### Calculated minimum direct gaps of crystals of three elements

The minimum direct gaps of the 12 crystals of three elements in the following table are calculated values, obtained with HSE06 as implemented in PySCF. Each structure entered these calculations after a prior relaxation with PBEsol. The column of mean atomic masses is taken from the formulas and does not come from the calculations.

| crystal | structure | minimum direct gap (eV) | mean atomic mass (u) |
|---|---|---|---|
| Cs3BrCl2 | Immm | 5.8 | 91.59 |
| Al3AsP2 | P3m1 | 3.2 | 36.30 |
| HfGeO4 | Cmmm | 3.1 | 52.52 |
| TiGeO4 | Cmmm | 2.7 | 30.75 |
| ZnPbSe2 | P6_3mc | 1.8 | 107.63 |
| CsK2Sb | Heusler | 1.7 | 83.22 |
| Ag2ICl | P3m1 | 1.7 | 94.52 |
| Ag4BrN | P-43m | 1.2 | 87.57 |
| InAlSb2 | P3m1 | 1.0 | 96.33 |
| Cd2HgTe3 | I-4m2 | 0.8 | 134.70 |
| HgZnTe2 | P6_3mc | 0.6 | 130.29 |
| HgCdTe2 | R3m | 0.3 | 142.05 |

There is a general tendency for the minimum direct gap to be smaller in crystals whose mean atomic mass is higher. This is not without exceptions. Cs3BrCl2, whose mean atomic mass of 91.59 u is higher than that of TiGeO4 (30.75 u), has a minimum direct gap of 5.8 eV, which is larger than the 2.7 eV of TiGeO4. The comparison of ZnPbSe2 with Ag4BrN yields an exception too, because the mean atomic mass of ZnPbSe2 is higher (107.63 u against 87.57 u) and yet its minimum direct gap is larger, 1.8 eV as opposed to 1.2 eV for Ag4BrN. At one end of the range stands Cs3BrCl2, whose minimum direct gap of 5.8 eV is the largest in the table, and at the other end HgCdTe2, with 0.3 eV. Among the 3 crystals that contain mercury, the minimum direct gap averages 0.6 eV, whereas the others give a mean of 2.5 eV.